Point defects in crystals that contain sulfur: change in volume per atom and distance to the site's neighbours

Below you will find 10 point defects in crystals that contain sulfur with their change in volume per atom and distance to the site's neighbours, all of them computed with PBE in the unnamed code.

```
crystal,crystal structure,defect,change in volume (%),mean distance to neighbours (Å)
Ge4Te3S,Cm,12.5% Ga,-0.422,2.60
CuAsS,Pnma,"P-doped, cell of 24 atoms",-0.053,2.26
AlAgSeS,R3m,"7.69% Zn, +3% biaxial strain in the (0001) plane",0.139,2.24
Al2CS,R3m,"N-doped, cell of 64 atoms",-0.810,2.00
ZnS,R3m,"I-doped, cell of 30 atoms",5.103,2.82
TaAgS3,Cmcm,5.56% P,-0.390,2.49
BaS2,C2/c,25% As,4.376,2.27
Hg3TeS2,P3m1,"Mn-doped, cell of 24 atoms",-1.846,2.53
GaMo4S8,F-43m,"W-doped, cell of 26 atoms",-0.029,2.59
ZnCr2S4,spinel,"As-doped, cell of 28 atoms",0.400,2.46
```

The distance to the site's neighbours ranges from 2.00 Å for N-doped Al2CS to 2.82 Å for I-doped ZnS. Comparing the distance to the site's neighbours with the change in volume per atom, there is no clear relation between them for this set of crystals. Although P-doped CuAsS and BaS2 with 25% As are close in distance to the site's neighbours (2.26 Å against 2.27 Å), their changes in volume per atom are well apart, at -0.053 % and 4.376 %.